**Results for crystals that contain barium: minimum direct gap, effective hole mass and formation energy**

We have now completed r2SCAN calculations in VASP for 10 crystals that contain barium, and the table below gives the resulting minimum direct gap, effective hole mass and formation energy for each of them.

| crystal | minimum direct gap (eV) | hole mass (mₑ) | formation energy (eV/atom) |
|---|---|---|---|
| BaSrCa2Sb2O (I4mm) | 1.0 | 0.26 | -1.90 |
| BaSrCdP2 (Cmc2_1) | 1.3 | 0.38 | -1.11 |
| BaAu2O2 (I4_1/amd) | 2.0 | 0.47 | -1.31 |
| BaTiSe3 (P3m1) | 0.8 | 0.84 | -1.41 |
| BaSrTiSnO6 (Pmmm) | 3.3 | 1.20 | -2.98 |
| Ba2BiSbO6 (R-3) | 3.3 | 0.77 | -2.29 |
| Ba3Nb2SnO9 (P6_3/mmc) | 2.2 | 1.02 | -2.89 |
| Ba2HfSe4 (I4/mmm) | 1.0 | 0.77 | -2.04 |
| BaZr2PbO6 (I-42m) | 3.9 | 1.22 | -3.19 |
| Ba3SrTa2O9 (P6_3/mmc) | 4.4 | 2.62 | -3.29 |

Of all the entries, BaSrCdP2 shows the highest formation energy, namely -1.11 eV/atom, and Ba3SrTa2O9 the lowest, namely -3.29 eV/atom. Looking across the table, the formation energy and the effective hole mass mostly move in opposite directions, so that a higher formation energy usually comes with a smaller effective hole mass. This tendency does not hold everywhere. BaAu2O2 has a higher formation energy than BaSrCa2Sb2O (-1.31 eV/atom against -1.90 eV/atom), yet its effective hole mass of 0.47 mₑ is larger than the 0.26 mₑ of BaSrCa2Sb2O. Taking the mean formation energy separately, we obtain -2.55 eV/atom for the 7 crystals that contain oxygen and -1.52 eV/atom for all others.